Computed elastic constant C33, elastic constant C44 and transverse speed of sound in crystals that contain gallium

The table lists 10 crystals that contain gallium with their elastic constant C33, elastic constant C44 and transverse speed of sound, all calculated with r2SCAN in GPAW 26.7.0.

```
crystal              C33 (GPa)  C44 (GPa)  transverse speed of sound (km/s)
GaAlAs2 (R3m)              153       40.5                             3.203
MnGa2 (P4/mmm)             285       53.3                             2.955
Ga2SiSe (I-42d)            104       46.8                             2.921
Ga2CdGeAs4 (I-42m)         100       50.2                             2.680
Ga3CuAs2Se2 (P-4m2)        104       48.5                             2.658
LiGa3As2Se2 (P-4m2)         72       28.9                             2.482
Ga2InSb2P (I-4m2)           91       39.2                             2.482
Ga2TeS2 (I4_1md)            56       23.9                             2.303
GaAgHg2Se4 (I-42m)          63       21.3                             1.489
GaTlTe2 (I4/mcm)            69       15.2                             1.447
```

The highest elastic constant C44 in the set belongs to MnGa2 at 53.3 GPa, the lowest to GaTlTe2 at 15.2 GPa. On the whole, the transverse speed of sound rises with the elastic constant C44: where the elastic constant C44 is higher, the transverse speed of sound tends to be higher too. One case against the tendency: Ga2CdGeAs4 has an elastic constant C44 of 50.2 GPa and GaAlAs2 one of 40.5 GPa, but the transverse speed of sound of Ga2CdGeAs4 (2.680 km/s) is lower than that of GaAlAs2 (3.203 km/s).